Crystals of two elements, band gaps

I ran r2SCAN+D4 calculations in the unnamed code on 10 crystals of two elements to get their band gaps. The table gives the results. Unlike the other columns, the mean atomic mass needs no calculation, since the formula fixes it.

| crystal | structure | mean atomic mass (u) | band gap (eV) |
|---|---|---|---|
| B2O3 | P3_121 | 13.92 | 7.4 |
| BaBr2 | Pnma | 99.05 | 4.7 |
| SrO2 | I4/mmm | 39.87 | 3.5 |
| SnBr4 | P2_1/c | 87.67 | 3.0 |
| V2O5 | C2/c | 25.98 | 1.6 |
| La2S3 | Pnma | 74.80 | 1.3 |
| HgTe | P3_121 | 164.09 | 0.8 |
| CuF2 | P2_1/c | 33.85 | 0.7 |
| SnSe | Cmcm | 98.84 | 0.5 |
| ZrC | rock salt | 51.62 | 0.0 |

In this set the mean atomic mass does not follow the band gap in any clear way. For the 3 entries that contain oxygen, the mean band gap comes to 4.2 eV, compared with 1.6 eV for all others.